## Estimated Vickers hardness, transverse speed of sound, formation energy and density of crystals of space group Cm from calculation

Here you find 9 crystals of space group Cm with their estimated Vickers hardness, transverse speed of sound, formation energy and density, each calculated with PET-OMAD-S in UPET.

```
crystal      estimated Vickers hardness (GPa)  transverse speed of sound (km/s)  formation energy (eV/atom)  density (g/cm³)
Si2Sn                                    4.88                               2.9                        0.12              4.0
Al5Ga2As6P                               5.61                               3.1                       -0.41              4.0
Si4Ge5Sn                                 5.78                               3.0                        0.04              4.4
Si4Ge4SnC                                6.82                               3.2                        0.17              4.5
AlIn4As3P2                               4.29                               2.4                       -0.25              5.0
Ga4SbAs2P                                5.41                               2.6                       -0.26              5.2
Ge11Sn                                   5.34                               2.6                        0.02              5.3
Si2Ge3SnC6                              19.88                               5.0                        0.28              5.4
Al2In6Sb7As                              3.19                               2.0                       -0.10              5.4
```

The transverse speed of sound is highest for Si2Ge3SnC6, at 5.0 km/s, and lowest for Al2In6Sb7As, at 2.0 km/s. You can see a tendency for the transverse speed of sound to be higher where the estimated Vickers hardness is higher.

Ga4SbAs2P and Si2Sn go against the tendency. The estimated Vickers hardness of Ga4SbAs2P is higher (5.41 GPa, compared with 4.88 GPa), and still its transverse speed of sound is lower: 2.6 km/s compared with 2.9 km/s. The 4 crystals that contain silicon have a mean transverse speed of sound of 3.5 km/s. The others average 2.5 km/s.